The values in the following table are mean nearest-neighbour distance and surface energy for 16 films with (001) faces that contain silicon, all computed with PET-OMAD-S in UPET 0.3.1.

| crystal | crystal structure | film | mean nearest-neighbour distance (Å) | surface energy (J/m²) |
|---|---|---|---|---|
| SiGeO4(001) | P2_1/c | 4.7 Å | 1.6540 | 1.04 |
| ZrSiO4(001) | I4_1/a | 13.1 Å | 1.7357 | 1.05 |
| CoSi(001) | P2_13 | 4.4 Å | 2.2748 | 2.22 |
| PdRuSi2(001) | P2_1 | 9.4 Å | 2.4067 | 1.90 |
| Ru2Si(001) | Pnma | 7.4 Å | 2.4110 | 2.53 |
| Si(001) | I4_1/amd | 4.6 Å | 2.4143 | 0.96 |
| HfTiSi4(001) | P2/c | 6.3 Å | 2.4314 | 2.28 |
| NbIrSi(001) | Pnma | 3.6 Å | 2.4457 | 2.60 |
| NbPdSi(001) | Pnma | 7.5 Å | 2.4937 | 2.35 |
| HfPtSi(001) | Pnma | 11.3 Å | 2.5339 | 2.40 |
| MoSi2(001) | I4/mmm | 7.8 Å | 2.5380 | 2.39 |
| TaSi2(001) | Fddd | 13.0 Å | 2.5385 | 2.20 |
| HfPdSi(001) | Pnma | 15.1 Å | 2.5393 | 2.36 |
| WSi2(001) | I4/mmm | 7.8 Å | 2.5495 | 2.49 |
| Ta2NbSi6(001) | C222 | 6.6 Å | 2.5646 | 2.31 |
| SrSi2(001) | P4_332 | 9.7 Å | 2.6400 | 0.81 |

Of all entries, NbIrSi(001) shows the highest surface energy (2.60 J/m²) and SrSi2(001) the lowest (0.81 J/m²). Across these crystals, the mean nearest-neighbour distance does not follow the surface energy in any obvious way.